Table of minimum direct gaps for crystals with the half-Heusler structure

Below are minimum direct gaps of 10 crystals with the half-Heusler structure. We calculated them with ABINIT at the LDA level. Structure relaxation was done separately, with PBEsol. The mean atomic mass follows directly from each formula.

| crystal | minimum direct gap (eV) | mean atomic mass (u) |
|---|---|---|
| TiPtGe | 1.78 | 105.2 |
| TiPtSi | 1.68 | 90.3 |
| LiZnP | 1.53 | 34.4 |
| TiPtSn | 1.51 | 120.6 |
| ZrSeO | 1.29 | 62.1 |
| VFeP | 0.96 | 45.9 |
| VFeBi | 0.96 | 105.3 |
| VFeSb | 0.93 | 76.2 |
| HfSeO | 0.92 | 91.2 |
| NaZnP | 0.50 | 39.8 |

Knowing the mean atomic mass tells little about the minimum direct gap here. Along TiPtSi 1.68 eV, TiPtGe 1.78 eV, TiPtSn 1.51 eV, the steps down the group do not all shift the minimum direct gap the same way. TiPtGe has the largest minimum direct gap here (1.78 eV). NaZnP has the smallest (0.50 eV).